# Crystals that contain germanium: formation energy, density of states near the Fermi level, volume per atom and density

The formation energy, density of states near the Fermi level, volume per atom and density of 19 crystals that contain germanium are collected here. Each value is the result of a calculation with PBEsol in VASP 6.6.1.

```
crystal             formation energy (eV/atom)  DOS within 0.2 eV of the Fermi level (states/eV per atom)  volume per atom (Å³)  density (g/cm³)
Ge3Sn (P-4m2)                           0.0414                                                        0.1                 25.65             5.45
NbSi2Ge2C (P3m1)                        0.2148                                                        0.4                 15.44             5.49
ZrTi3Si2Ge2 (Pm)                       -0.7775                                                        0.4                 15.80             5.73
Ge3Sn4C (Pm)                            0.3953                                                        0.2                 25.38             5.76
GeSn4C3 (Amm2)                          0.7980                                                        0.1                 18.78             6.45
MnZn2Ge2 (Imm2)                         0.2002                                                        0.4                 16.67             6.59
Ge2Pb (P-3m1)                           0.2197                                                        0.2                 28.53             6.84
GeSnPb2 (P-4m2)                         0.2498                                                        0.2                 34.77             7.23
YCu2Ge2 (I4/mmm)                       -0.5626                                                        0.2                 16.34             7.34
VCd2Ge (P4/mmm)                         0.2266                                                        0.9                 17.66             8.19
Cu5Ge2 (R-3m)                           0.0457                                                        0.3                 13.34             8.23
Mn4Co2SiGe (P-4m2)                     -0.3109                                                        0.8                 10.97             8.30
MnAgGe (I4/mmm)                         0.1787                                                        0.4                 15.69             8.30
Fe6Ge2C (P-62m)                        -0.0879                                                        0.8                 10.76             8.44
WMoSi3Ge (P4mm)                        -0.4098                                                        0.1                 13.72             8.81
NiIrGe2 (Pmn2_1)                       -0.3858                                                        0.2                 14.43            11.39
Co2ReGe (Heusler)                       0.2349                                                        1.8                 12.19            12.83
PtIr3Si3Ge (Pm)                        -0.6745                                                        0.3                 14.63            13.17
Pt3IrSi2Ge2 (Pm)                       -0.6263                                                        0.2                 15.27            13.31
```

Among these crystals, Pt3IrSi2Ge2 has the highest density (13.31 g/cm³) and Ge3Sn the lowest density (5.45 g/cm³). As a rule here, the density is lower in crystals whose volume per atom is larger.

Not every crystal fits. GeSnPb2 has the larger volume per atom (34.77 Å³, against 15.44 Å³ for NbSi2Ge2C) but the higher density (7.23 g/cm³, against 5.49 g/cm³). The higher density of GeSnPb2 comes from the mass of its atoms. They average 151 u, compared with 51 u for NbSi2Ge2C, and this outweighs the larger volume per atom of GeSnPb2. Pt3IrSi2Ge2 and Mn4Co2SiGe also go against the tendency. Pt3IrSi2Ge2 has the larger volume per atom (15.27 Å³ against 10.97 Å³), yet its density is higher than that of Mn4Co2SiGe: 13.31 g/cm³ against 8.30 g/cm³. The mean atomic mass explains the difference. For Pt3IrSi2Ge2 it is 122 u, for Mn4Co2SiGe it is 55 u. That is enough to make Pt3IrSi2Ge2 the denser crystal, even with its larger volume per atom. Of the crystals listed, 3 contain iridium. Their mean density is 12.62 g/cm³, while the remaining crystals average 7.50 g/cm³.